Calculated change in volume per atom and gap between filled and empty levels: iron-doped crystals

The change in volume per atom and gap between filled and empty levels in the following table are calculated values. They were obtained with r2SCAN in VASP 6.6.1 for 18 iron-doped crystals.

```
crystal     crystal structure                      defect  change in volume (%)  gap between filled and empty levels (eV)
Ba2HfTiO6               Fm-3m  Fe-doped, cell of 40 atoms                  -1.6                                     0.000
CdS               zinc blende  Fe-doped, cell of 32 atoms                  -1.6                                     0.000
InP               zinc blende  Fe-doped, cell of 32 atoms                  -1.6                                     0.559
AlGaIn2As4              P-42m  Fe-doped, cell of 32 atoms                  -1.5                                     0.368
InN                  wurtzite  Fe-doped, cell of 36 atoms                  -1.5                                     0.000
MgMnO2                   C2/m  Fe-doped, cell of 32 atoms                  -0.5                                     1.295
AgGaS2                  I-42d  Fe-doped, cell of 32 atoms                  -0.3                                     0.759
Al2Ga3As5                 R3m  Fe-doped, cell of 30 atoms                  -0.2                                     0.155
AlGaAsP                   R3m  Fe-doped, cell of 28 atoms                  -0.1                                     0.473
GaAs              zinc blende  Fe-doped, cell of 32 atoms                  -0.1                                     0.377
Zn2SeS                   P3m1  Fe-doped, cell of 32 atoms                   0.0                                     0.000
AlGa4InP6                P3m1  Fe-doped, cell of 36 atoms                   0.1                                     0.087
SiC                    P6_3mc  Fe-doped, cell of 32 atoms                   0.2                                     0.779
TiSiC2                   P3m1  Fe-doped, cell of 48 atoms                   0.4                                     0.000
Si5SnC6                  P31m  Fe-doped, cell of 36 atoms                   0.8                                     0.000
AlN                 rock salt  Fe-doped, cell of 32 atoms                   1.2                                     0.981
SiO2                   P6_322  Fe-doped, cell of 36 atoms                   1.3                                     0.000
KAlSiO4                  P6_3  Fe-doped, cell of 42 atoms                   1.5                                     0.000
```

In this table, the change in volume per atom and the gap between filled and empty levels show no clear relation.